### Crystals of space group Pmn2_1: computed minimum optical phonon frequency and longitudinal speed of sound

We calculate the minimum optical phonon frequency and longitudinal speed of sound of 12 crystals of space group Pmn2_1 with PET-OMat-S, using UPET 0.3.1, and collect the results in the table below.

| crystal | min. optical phonon at Γ (cm⁻¹) | longitudinal speed of sound (km/s) |
|---|---|---|
| MgAu2SiS4 | 29.62 | 2.1 |
| TiCoGe2 | 75.05 | 5.1 |
| PtIrSi2 | 59.37 | 5.2 |
| TaNiSi2 | 91.04 | 5.2 |
| FeMoAs2 | 83.37 | 5.3 |
| Ni4SiGe3 | 97.20 | 5.3 |
| Ti2CoNiGe2 | 98.23 | 6.0 |
| V3O2F4 | 95.15 | 6.8 |
| RuAsN | 148.92 | 6.9 |
| Li2AlGaO4 | 125.28 | 7.0 |
| ZrTiSi2 | 156.20 | 7.2 |
| CoNiB2 | 186.40 | 7.7 |

Crystals with a higher longitudinal speed of sound mostly have a higher minimum optical phonon frequency as well. A case that does not fit is the comparison of PtIrSi2 (longitudinal speed of sound 5.2 km/s, minimum optical phonon frequency 59.37 cm⁻¹) with TiCoGe2 (longitudinal speed of sound 5.1 km/s, minimum optical phonon frequency 75.05 cm⁻¹), where the higher longitudinal speed of sound is accompanied by a lower minimum optical phonon frequency. The minimum optical phonon frequency is highest for CoNiB2, at 186.40 cm⁻¹, and lowest for MgAu2SiS4, at 29.62 cm⁻¹.